# Data: volumes per atom of crystals that contain boron

Below are volumes per atom for 19 crystals that contain boron. The values were computed with rev-vdW-DF2, using VASP. Mean atomic masses are taken from the formulas, not from the calculations.

```
crystal    structure  mean atomic mass (u)  volume per atom (Å³)
TiB2          P6/mmm                 23.16                 8.497
FeB2N3           R32                 19.91                 8.977
ScB2N3          P3m1                 18.10                 9.245
Al3InB2N6       P3m1                 25.12                 9.817
InB5PN5         P3m1                 22.49                 9.906
ScBN2           Pmma                 20.95                 9.995
B2SbN3      P6_3/mcm                 30.90                10.815
B2SbN3          Cmcm                 30.90                11.195
BSbN2          P-62m                 40.15                12.226
AlInB2N4       P-6m2                 27.43                12.742
GaB2PN2           Cm                 25.06                12.914
B2SbAs         P-4m2                 54.58                16.021
BSe             R-3m                 44.89                16.377
AlGa2B3P6       P3m1                 32.06                17.017
BAs             Fmm2                 42.87                18.825
GaBP2           Aem2                 35.62                19.501
AlB2As3         Cmcm                 45.56                19.949
GaBAs2          Aem2                 57.59                21.872
BSb             Fmm2                 66.28                22.939
```

The volume per atom of BSb, 22.939 Å³, is the largest in the table. That of TiB2, 8.497 Å³, is the smallest. The table shows a tendency toward a higher mean atomic mass in crystals with a larger volume per atom. GaBP2 and B2SbAs depart from this. The volume per atom of GaBP2 is larger (19.501 Å³ against 16.021 Å³), but its mean atomic mass is lower (35.62 u against 54.58 u). Mean volume per atom: 10.783 Å³ for the 10 crystals that contain nitrogen, 17.889 Å³ for the rest.